Each row is one of 14 crystals of space group R-3. The elastic constant C33 and elastic constant C13 come from calculations with SevenNet-l3i5. The program was SevenNet 0.13.0.

| crystal | C33 (GPa) | C13 (GPa) |
|---|---|---|
| Li2NbBiS6 | 38.52 | 18 |
| CdPtCl6 | 48.53 | 22 |
| K2LiOs2O6 | 116.62 | 36 |
| La3Pd2 | 45.00 | 41 |
| La2HgSnO6 | 104.72 | 42 |
| La2ZrPbO6 | 113.31 | 42 |
| Li2TaNbS6 | 105.55 | 44 |
| InCuC2O6 | 101.08 | 60 |
| ZnIn2SnO6 | 172.92 | 67 |
| HfZnIn2O6 | 191.57 | 77 |
| Na2TaSbO6 | 239.33 | 87 |
| Li2TaNbO6 | 244.45 | 98 |
| Li2NbAsO6 | 288.82 | 108 |
| MgRuO3 | 195.73 | 123 |

Compare the elastic constant C13 with the elastic constant C33. In most cases the crystal whose elastic constant C13 is higher also has the higher elastic constant C33. Compare InCuC2O6 and K2LiOs2O6. InCuC2O6 has the higher elastic constant C13, 60 GPa against 36 GPa. But its elastic constant C33, 101.08 GPa, is lower than the 116.62 GPa of K2LiOs2O6. Split the table in two. The 10 crystals that contain oxygen have a mean elastic constant C13 of 74 GPa. The others have a mean of 31 GPa.